This table holds volume per atom and formation energy of 8 crystals of space group P3m1 that contain tin. None of it is measured. I calculated everything with PBEsol in SIESTA 5.4.2. Unlike the other columns, the mean atomic mass needs no calculation. The formula gives it.

```
crystal      volume per atom (Å³)  mean atomic mass (u)  formation energy (eV/atom)
InCuAuSn                   20.265                   124                      −0.076
SiGe4Sn8Pb3                32.270                   118                       0.159
Ge5Sn3                     27.701                    90                       0.049
SiGeSn2                    28.099                    85                       0.181
SiGe3Sn2                   26.563                    81                       0.094
Ge5Sn                      25.418                    80                       0.035
SiGe2Sn                    25.266                    73                       0.082
Si2GeSnO8                  20.849                    31                      −1.790
```

The volume per atom and the formation energy tend to rise together in this table. Compare SiGe4Sn8Pb3 and SiGeSn2. The volume per atom of SiGe4Sn8Pb3 is larger (32.270 Å³ against 28.099 Å³), but its formation energy, 0.159 eV/atom, is lower than that of SiGeSn2, 0.181 eV/atom. The formation energy is highest for SiGeSn2, with 0.181 eV/atom, and lowest for Si2GeSnO8, with −1.790 eV/atom.